For 10 crystals of two elements, the table gives the Debye temperature, volume per atom, Grüneisen parameter and formation energy as calculated with PET-OMAD-S in UPET.

| crystal | elastic Debye temperature (K) | volume per atom (Å³) | Grüneisen parameter at 300 K | formation energy (eV/atom) |
|---|---|---|---|---|
| AlSb (wurtzite) | 271.1 | 29.118 | 0.1 | -0.1148 |
| TeSe (C2) | 214.6 | 27.811 | 0.9 | -0.0198 |
| Al3Rh (Cu3Au type) | 422.7 | 14.227 | 2.3 | -0.4947 |
| CaGe2 (CdI2 type) | 286.6 | 22.470 | 1.2 | -0.5116 |
| IrW (Pmma) | 378.1 | 14.722 | 2.1 | -0.3065 |
| CaPb3 (Cu3Au type) | 137.5 | 28.746 | 2.1 | -0.3685 |
| Ge2Sn (I4_1/amd) | 246.3 | 26.630 | 0.5 | 0.0444 |
| NbW3 (Fm-3m) | 321.6 | 16.095 | 1.6 | -0.0413 |
| Cu3Au (Cu3Au type) | 281.0 | 12.777 | 2.5 | -0.0468 |
| V3Ge (Pm-3n) | 443.8 | 12.998 | 1.8 | -0.3820 |

In the table, Cu3Au has the largest Grüneisen parameter, at 2.5, and AlSb has the smallest Grüneisen parameter, at 0.1. In most cases, a crystal whose volume per atom is larger has a smaller Grüneisen parameter. Compare CaPb3 with CaGe2: the volume per atom is 28.746 Å³ and 22.470 Å³, so CaPb3 has the larger volume per atom. The Grüneisen parameter of CaPb3 (2.1) is nevertheless larger than that of CaGe2 (1.2). Compare AlSb and CaPb3: volume per atom 29.118 Å³ and 28.746 Å³, Grüneisen parameter 0.1 and 2.1. The first pair is close, the second is not.